**How films that contain copper differ in work function, density of states near the Fermi level and mean nearest-neighbour distance**

Collected below are 17 films that contain copper and their work function, density of states near the Fermi level and mean nearest-neighbour distance, each value the result of an r2SCAN calculation in the unnamed code.

```json
[
  {"crystal": "ScHfCu2(110)", "crystal structure": "P4/mmm", "film": "11.3 Å", "work function (eV)": 3.82, "DOS within 0.2 eV of the Fermi level (states/eV per atom)": 1.013, "mean nearest-neighbour distance (Å)": 2.68},
  {"crystal": "La3Sc2InCu6(110)", "crystal structure": "–", "film": "7 Å, Sc at the surface", "work function (eV)": 2.91, "DOS within 0.2 eV of the Fermi level (states/eV per atom)": 0.916, "mean nearest-neighbour distance (Å)": 2.82},
  {"crystal": "TiAlCu2(110)", "crystal structure": "P4mm", "film": "10.3 Å", "work function (eV)": 4.28, "DOS within 0.2 eV of the Fermi level (states/eV per atom)": 0.682, "mean nearest-neighbour distance (Å)": 2.48},
  {"crystal": "BaCu4As2(10-10)", "crystal structure": "R-3m", "film": "4.8 Å", "work function (eV)": 3.64, "DOS within 0.2 eV of the Fermi level (states/eV per atom)": 0.578, "mean nearest-neighbour distance (Å)": 2.49},
  {"crystal": "CuO(101)", "crystal structure": "P4_2/mmc", "film": "12.8 Å", "work function (eV)": 5.42, "DOS within 0.2 eV of the Fermi level (states/eV per atom)": 0.577, "mean nearest-neighbour distance (Å)": 1.88},
  {"crystal": "TlCu2Se2(100)", "crystal structure": "I4/mmm", "film": "5.7 Å", "work function (eV)": 5.29, "DOS within 0.2 eV of the Fermi level (states/eV per atom)": 0.532, "mean nearest-neighbour distance (Å)": 2.49},
  {"crystal": "Cu5Ir(100)", "crystal structure": "C2/m", "film": "18.8 Å", "work function (eV)": 5.02, "DOS within 0.2 eV of the Fermi level (states/eV per atom)": 0.523, "mean nearest-neighbour distance (Å)": 2.53},
  {"crystal": "CuAuSn2(11-20)", "crystal structure": "P312", "film": "7.3 Å", "work function (eV)": 4.33, "DOS within 0.2 eV of the Fermi level (states/eV per atom)": 0.514, "mean nearest-neighbour distance (Å)": 2.63},
  {"crystal": "CuAuGeSn(10-10)", "crystal structure": "–", "film": "7 Å, Ge at the surface", "work function (eV)": 4.50, "DOS within 0.2 eV of the Fermi level (states/eV per atom)": 0.426, "mean nearest-neighbour distance (Å)": 2.56},
  {"crystal": "MgAl2Cu2(010)", "crystal structure": "–", "film": "9 Å, Mg at the surface", "work function (eV)": 3.75, "DOS within 0.2 eV of the Fermi level (states/eV per atom)": 0.389, "mean nearest-neighbour distance (Å)": 2.55},
  {"crystal": "In4CuAg(100)", "crystal structure": "I422", "film": "13.5 Å", "work function (eV)": 4.08, "DOS within 0.2 eV of the Fermi level (states/eV per atom)": 0.380, "mean nearest-neighbour distance (Å)": 2.75},
  {"crystal": "MgZnCuP2(11-20)", "crystal structure": "–", "film": "8 Å, Cu at the surface", "work function (eV)": 4.99, "DOS within 0.2 eV of the Fermi level (states/eV per atom)": 0.372, "mean nearest-neighbour distance (Å)": 2.36},
  {"crystal": "Al3Cu3Ag(11-20)", "crystal structure": "R3m", "film": "6.9 Å", "work function (eV)": 4.21, "DOS within 0.2 eV of the Fermi level (states/eV per atom)": 0.345, "mean nearest-neighbour distance (Å)": 2.55},
  {"crystal": "CuAu(11-20)", "crystal structure": "WC type", "film": "5.7 Å", "work function (eV)": 4.90, "DOS within 0.2 eV of the Fermi level (states/eV per atom)": 0.336, "mean nearest-neighbour distance (Å)": 2.54},
  {"crystal": "Sr5Al3Cu2Ge5(11-20)", "crystal structure": "–", "film": "11 Å, Cu at the surface", "work function (eV)": 3.26, "DOS within 0.2 eV of the Fermi level (states/eV per atom)": 0.259, "mean nearest-neighbour distance (Å)": 2.65},
  {"crystal": "Cr2CuAg3O4(10-10)", "crystal structure": "–", "film": "10 Å, Cu at the surface", "work function (eV)": 4.61, "DOS within 0.2 eV of the Fermi level (states/eV per atom)": 0.240, "mean nearest-neighbour distance (Å)": 2.01},
  {"crystal": "Cu3Sb(100)", "crystal structure": "–", "film": "9 Å, Cu at the surface", "work function (eV)": 4.40, "DOS within 0.2 eV of the Fermi level (states/eV per atom)": 0.210, "mean nearest-neighbour distance (Å)": 2.54}
]
```

By and large, the larger the mean nearest-neighbour distance, the smaller the work function. The tendency has exceptions, among them CuAuGeSn(10-10) and BaCu4As2(10-10). Although the mean nearest-neighbour distance of CuAuGeSn(10-10) is larger, at 2.56 Å against 2.49 Å, its work function is larger: 4.50 eV against 3.64 eV. Looking at mean nearest-neighbour distance alone, La3Sc2InCu6(110) leads with 2.82 Å, and CuO(101) trails with 1.88 Å.